The table below lists the maximum atomic spin moment, density and mean nearest-neighbour distance of 8 crystals of four elements, calculated with PBE in VASP.

| crystal | structure | max. spin moment of an atom (μB) | density (g/cm³) | mean nearest-neighbour distance (Å) |
|---|---|---|---|---|
| K2FeAgH6 | P4/mmm | 2.236 | 3.324 | 1.94 |
| MnZnSeS | P3m1 | 4.357 | 4.176 | 2.44 |
| Sc2CrFeO6 | R3 | 3.816 | 4.463 | 1.99 |
| Sr2TiCrO6 | P4/mmm | 1.853 | 5.215 | 2.10 |
| Ba2LaRuO6 | R-3 | 1.988 | 6.367 | 2.18 |
| Ba2CoNiO5 | P4/mmm | 2.437 | 6.381 | 2.09 |
| CeCu2SiGe | I4mm | 0.435 | 7.168 | 2.55 |
| LaYRu6Sn4 | P6/mmm | 0.368 | 9.019 | 2.78 |

The largest maximum atomic spin moment in the table was found for MnZnSeS, at 4.357 μB. The smallest maximum atomic spin moment was that of LaYRu6Sn4, at 0.368 μB. As a tendency, a higher density went with a smaller maximum atomic spin moment in this table. The trend did not hold for Sc2CrFeO6 and K2FeAgH6: Sc2CrFeO6 had the higher density (4.463 g/cm³, against 3.324 g/cm³ for K2FeAgH6), but its maximum atomic spin moment, 3.816 μB, was larger than that of K2FeAgH6, 2.236 μB.